The following table gives the minimum optical phonon frequency, minimum direct gap, formation energy and maximum zone-centre phonon frequency without LO shift for 8 crystals that contain strontium. Every entry is the result of an r2SCAN calculation performed with the unnamed code.

```
crystal            structure  min. optical phonon at Γ (cm⁻¹)  minimum direct gap (eV)  formation energy (eV/atom)  max. phonon at Γ, no LO shift (cm⁻¹)
SrCaTiSnO6              Pmm2                            -99.6                      3.8                     -2.9076                                824.05
SrW2O6                  C2/m                            110.2                      1.7                     -2.5613                                778.38
SrHfAl2O6              I-42m                           -236.5                      3.7                     -3.2900                                772.17
SrGe2PbO6             P4/mmm                             59.8                      1.7                     -1.9563                                692.73
SrPtTeO6                P312                            126.0                      2.8                     -1.5738                                675.61
SrHfO3                   R-3                            115.7                      5.3                     -3.5678                                665.14
SrTiO3      cubic perovskite                            -84.4                      2.6                     -3.4586                                535.32
SrCd2As2               P-3m1                             61.6                      0.7                     -0.7928                                165.22
```

There is a tendency, though not a strict one, for the formation energy to decrease as the minimum direct gap increases. A counterexample: SrCaTiSnO6 (minimum direct gap 3.8 eV, formation energy -2.9076 eV/atom) and SrTiO3 (minimum direct gap 2.6 eV, formation energy -3.4586 eV/atom). The minimum direct gap of SrCaTiSnO6 is larger, yet its formation energy is higher. I list imaginary phonon frequencies as negative numbers in the table. Any such value shows that the crystal, as given here, is not a stable structure.